This page collects calculated formation energy, effective hole mass and effective electron mass for 14 crystals of four elements. The calculations were carried out in VASP at the PW91 level.

\begin{tabular}{lrrr}
\hline
crystal & formation energy (eV/atom) & hole mass (mₑ) & electron mass (mₑ) \\
\hline
Zn3TeSeS (P3m1) & -0.6236 & 0.20 & 0.094 \\
Zn6Te2Se3S (P3m1) & -0.6186 & 0.21 & 0.084 \\
TaPb2BiO6 (Fm-3m) & -1.7202 & 0.34 & 0.333 \\
Mg2Zn4Se5S (P3m1) & -0.9093 & 0.39 & 0.140 \\
YScAl2N4 (C2) & -1.3798 & 0.43 & 0.392 \\
Zn2SiSnN4 (Pc) & -0.3456 & 0.52 & 0.179 \\
AlGa2InS6 (R3) & -0.6430 & 0.65 & 0.094 \\
LaLu2YO6 (P4/mmm) & -3.1594 & 0.65 & 1.027 \\
LaYSc2O6 (P4/mmm) & -3.3007 & 0.72 & 0.710 \\
SrLi3GaTe4 (P-43m) & -0.7564 & 0.89 & 0.271 \\
ZrHfSnO6 (P3m1) & -2.8581 & 0.99 & 0.700 \\
SnPbB2O6 (R-3) & -2.0784 & 1.89 & 0.513 \\
Mg2ScNbO6 (P4/mmm) & -2.4597 & 1.90 & 0.295 \\
K2ZnS2O6 (R-3m) & -1.6152 & 6.91 & 0.535 \\
\hline
\end{tabular}

Of all crystals in the table, Zn6Te2Se3S has the smallest effective electron mass (0.084 mₑ) and LaLu2YO6 the largest (1.027 mₑ). Crystals with a higher formation energy tend to have a smaller effective electron mass. K2ZnS2O6 and Mg2ScNbO6 go against this. Although the formation energy of K2ZnS2O6 (-1.6152 eV/atom) is higher than that of Mg2ScNbO6 (-2.4597 eV/atom), a larger effective electron mass is obtained for K2ZnS2O6: 0.535 mₑ against 0.295 mₑ. Among the listed crystals, 3 contain yttrium. Their mean effective electron mass is 0.710 mₑ, against 0.294 mₑ for the others.